For 13 crystals that contain copper we calculated the Fermi velocity and formation energy with rev-vdW-DF2, running VASP 6.6.1, and the results are summarised below.

<table>
<tr><th>crystal</th><th>structure</th><th>mean Fermi velocity (×10⁵ m/s)</th><th>formation energy (eV/atom)</th></tr>
<tr><td>AlCuPBr</td><td>R3m</td><td>5.0</td><td>−0.193</td></tr>
<tr><td>CuO2</td><td>Fmmm</td><td>2.3</td><td>−0.021</td></tr>
<tr><td>Cu2AsCl</td><td>P4mm</td><td>4.9</td><td>−0.101</td></tr>
<tr><td>Cu2SeS</td><td>P4mm</td><td>4.0</td><td>−0.116</td></tr>
<tr><td>TaCuRhRu</td><td>P4mm</td><td>3.9</td><td>−0.278</td></tr>
<tr><td>AlCuSe2</td><td>Amm2</td><td>8.4</td><td>−0.371</td></tr>
<tr><td>CuSnO2</td><td>Pm</td><td>3.5</td><td>−0.926</td></tr>
<tr><td>CuO</td><td>rock salt</td><td>4.6</td><td>−0.599</td></tr>
<tr><td>CuPd2Sn</td><td>P-6m2</td><td>6.3</td><td>−0.140</td></tr>
<tr><td>Nb3Cu</td><td>Cmmm</td><td>4.2</td><td>0.032</td></tr>
<tr><td>CuS</td><td>zinc blende</td><td>4.9</td><td>−0.283</td></tr>
<tr><td>CuW</td><td>CsCl type</td><td>4.0</td><td>0.619</td></tr>
<tr><td>CuPbTeS</td><td>R3m</td><td>6.0</td><td>−0.112</td></tr>
</table>

At the top end, CuW reaches a formation energy of 0.619 eV/atom, and at the bottom end CuSnO2 has −0.926 eV/atom. The values give no clear sign that formation energy and Fermi velocity are connected in this set. The mean formation energy is −0.515 eV/atom for the 3 crystals that contain oxygen and −0.094 eV/atom for the others.